The effective hole mass, minimum direct gap, formation energy and mean nearest-neighbour distance of 8 crystals of space group R3m that contain chlorine were calculated with r2SCAN by means of VASP. The values are reported in the table below.

| crystal | hole mass (mₑ) | minimum direct gap (eV) | formation energy (eV/atom) | mean nearest-neighbour distance (Å) |
|---|---|---|---|---|
| NaYBr2Cl2 | 0.997 | 4.3 | -2.1959 | 2.8364 |
| KYBr2Cl2 | 1.180 | 4.6 | -2.2978 | 2.8677 |
| RbYBr2Cl2 | 1.331 | 4.6 | -2.3032 | 2.8837 |
| CsKICl | 1.638 | 4.4 | -2.0168 | 3.3954 |
| CsLuBr2Cl2 | 1.907 | 4.9 | -2.2146 | 2.8696 |
| Na2Hf3Cl8 | 1.990 | 0.6 | -1.7436 | 2.6062 |
| Na2Zr3Cl8 | 2.812 | 0.7 | -1.9030 | 2.6348 |
| Na2Ti3Cl8 | 7.083 | 0.6 | -1.8337 | 2.5157 |

At one end of the range lies CsKICl, with a mean nearest-neighbour distance of 3.3954 Å, and at the other end lies Na2Ti3Cl8, with a mean nearest-neighbour distance of 2.5157 Å. In general, a larger minimum direct gap is accompanied by a larger mean nearest-neighbour distance, although the relation is not strict. An exception is provided by CsLuBr2Cl2 and CsKICl. The minimum direct gap is larger for CsLuBr2Cl2, at 4.9 eV compared with 4.4 eV, yet the mean nearest-neighbour distance of CsLuBr2Cl2 is smaller, at 2.8696 Å compared with 3.3954 Å.